**Refractive index at 589 nm, refractive index at 193 nm and extinction coefficient at 193 nm of crystals that contain germanium**

The table lists the calculated refractive index at 589 nm, refractive index at 193 nm and extinction coefficient at 193 nm of 13 crystals that contain germanium, obtained with r2SCAN+rVV10 (shifted to the HSE06 gap) in VASP.

| crystal | refractive index at 589 nm | refractive index at 193 nm | extinction coefficient at 193 nm |
|---|---|---|---|
| PdGeTe3 (C2/m) | 4.49 | 1.753 | 2.057 |
| In2Ge2O5 (P-3m1) | 3.01 | 2.084 | 1.889 |
| PdGeS3 (C2/m) | 2.96 | 2.361 | 1.371 |
| Lu2Ge2O5 (P-3m1) | 2.79 | 2.076 | 1.945 |
| Sc2Ge2O5 (P-3m1) | 2.67 | 2.511 | 1.995 |
| GePb5O8 (P-1) | 2.47 | 1.974 | 1.457 |
| Mg2ZnGe3O6 (Pm) | 2.33 | 2.336 | 0.909 |
| PdGeO3 (C2/m) | 2.17 | 3.067 | 1.135 |
| GeSn3O6 (R3) | 2.12 | 1.831 | 0.821 |
| GeSnO3 (R-3) | 2.09 | 1.874 | 0.829 |
| Ge3SnO6 (R3) | 2.06 | 2.004 | 0.884 |
| Ge2O3 (R-3) | 2.03 | 1.954 | 0.739 |
| GeH4 (P2_12_12_1) | 1.66 | 2.028 | 0.000 |

PdGeTe3 has the highest refractive index at 589 nm in the table, at 4.49, and GeH4 the lowest, at 1.66. A higher refractive index at 589 nm tends to go with a higher extinction coefficient at 193 nm. Although the refractive index at 589 nm of In2Ge2O5 is higher than that of Sc2Ge2O5 (3.01 against 2.67), its extinction coefficient at 193 nm is lower (1.889 against 1.995). A second deviation occurs between GeSn3O6 and Ge3SnO6, where the higher refractive index at 589 nm belongs to GeSn3O6 (2.12 against 2.06) but the extinction coefficient at 193 nm of GeSn3O6, 0.821, is lower than that of Ge3SnO6, 0.884. Averaged over the 3 crystals that contain palladium, the refractive index at 589 nm is 3.21, compared with 2.32 for the rest.